Results for crystals of space group P2/m: band gaps

For 6 crystals of space group P2/m, the band gaps were calculated with PBEsol using PySCF, and the results are given below. The geometries are those obtained from an earlier relaxation with r2SCAN. Unlike the other columns, the mean atomic mass is determined by the composition alone and does not come from the calculations.

| crystal | mean atomic mass (u) | band gap (eV) |
|---|---|---|
| Pb6SeS5 | 124 | 0.26 |
| Sn6SeS5 | 79 | 0.00 |
| WMo3 | 118 | 0.00 |
| YSc4GaN6 | 35 | 0.22 |
| Ge6SeS5 | 56 | 0.00 |
| YSc4InN6 | 39 | 0.43 |

From these values, no systematic dependence of the mean atomic mass on the band gap can be identified.